**Crystals of three elements: maximum atomic spin moment and degree of spin polarisation near the Fermi level**

We calculated the maximum atomic spin moment and degree of spin polarisation near the Fermi level of 11 crystals of three elements with PBE, using SIESTA. The results are shown in the table below. These calculations did not relax the structures themselves. The structures had already been relaxed with PBEsol. The mean atomic mass is not a result of the calculations. It follows directly from the chemical formula.

```
crystal            mean atomic mass (u)  max. spin moment of an atom (μB)  degree of spin polarisation (%)
Co2NiCu (P3m1)                       60                               1.6                               56
FeCoB2 (I-4m2)                       34                               1.6                               47
Hf2VN3 (I4/mmm)                      75                               1.4                               27
Mn2Ni5Pt (Pmmm)                      75                               3.2                               11
LiMnAs (P4/nmm)                      46                               2.0                               26
VSi4C5 (P3m1)                        22                               0.7                                6
MgCuO2 (Pmn2_1)                      30                               0.5                               50
VFeO4 (Cmmm)                         28                               1.5                               70
CoNi2Cu2 (R3m)                       61                               1.6                               54
MnCo2Ge (Heusler)                    61                               2.9                               97
Co3NiIr2 (C2/m)                     103                               1.6                               18
```

In this table, the degree of spin polarisation near the Fermi level and the mean atomic mass do not seem to be related in any clear way. The degree of spin polarisation near the Fermi level spans a range from 6 % for VSi4C5 up to 97 % for MnCo2Ge. These are the lowest and highest values in the table.